For 10 crystals of space group P-3m1, the band gaps were determined by calculation. The method was LDA and the code was Quantum ESPRESSO. The crystal structures had previously been relaxed with r2SCAN. The mean atomic mass is not a calculated quantity but follows directly from the chemical formula.

```
crystal	mean atomic mass (u)	band gap (eV)
In2Au2Sn	148.5	0.000
HfTiTaN3	74.9	0.000
CoAuSn2	123.3	0.000
In2AgAu2	146.3	0.000
SrZn2Sb2	92.4	0.000
Si5Ge	35.5	0.272
CaMg2Bi2	101.3	0.421
CaMg2Sb2	66.4	0.784
Sc2Al3InN6	30.8	1.086
CaMg2As2	47.7	1.190
```

A monotonic decrease in the band gap is found for CaMg2As2 1.190 eV, CaMg2Sb2 0.784 eV, CaMg2Bi2 0.421 eV, whose members differ by one element from the same group. In broad terms, the band gap tends to be smaller where the mean atomic mass is higher.

CaMg2Bi2 and HfTiTaN3 run counter to this tendency. The mean atomic mass of CaMg2Bi2 (101.3 u) exceeds that of HfTiTaN3 (74.9 u), whereas the band gap of CaMg2Bi2 (0.421 eV) is larger than that of HfTiTaN3 (0.000 eV). The mean band gap is 0.798 eV for the 3 crystals that contain calcium and 0.194 eV for all others.